**Computed density and density of states near the Fermi level for crystals that contain hafnium**

Each row is one of 11 crystals that contain hafnium, with its density and density of states near the Fermi level as calculated with vdW-DF-cx in SIESTA 5.4.2.

```
crystal       structure  density (g/cm³)  DOS within 0.2 eV of the Fermi level (states/eV per atom)
HfTa2       cubic Laves             15.3                                                       2.11
HfHg2       cubic Laves             15.7                                                       1.10
HfIr3        Cu3Au type             20.6                                                       0.69
HfNbTe3S           P3m1              7.3                                                       0.63
HfTi2MoN4          P3m1              8.8                                                       0.57
HfWSi4             Amm2              8.7                                                       0.45
Hf2TiTe6          P-3m1              7.6                                                       0.37
HfTaSe4            P2/m              8.0                                                       0.37
HfTi3Si4             Pm              5.9                                                       0.29
HfSi2              Cmcm              8.0                                                       0.24
Zr2HfAl2N5         R-3m              7.6                                                       0.23
```

There's a trend here: go to a higher density of states near the Fermi level and the density tends to be higher too. One exception is HfNbTe3S against HfTaSe4: HfNbTe3S has the higher density of states near the Fermi level (0.63 states/eV per atom against 0.37 states/eV per atom), yet its density is lower, 7.3 g/cm³ against 8.0 g/cm³. A further pair goes against the trend. Comparing HfTa2 with HfIr3, the density of states near the Fermi level is 2.11 states/eV per atom against 0.69 states/eV per atom, so HfTa2 has the higher density of states near the Fermi level, while its density comes out lower: 15.3 g/cm³ against 20.6 g/cm³. If we look down the density of states near the Fermi level column, HfTa2 has the highest density of states near the Fermi level, 2.11 states/eV per atom, while Zr2HfAl2N5 has the lowest density of states near the Fermi level, 0.23 states/eV per atom.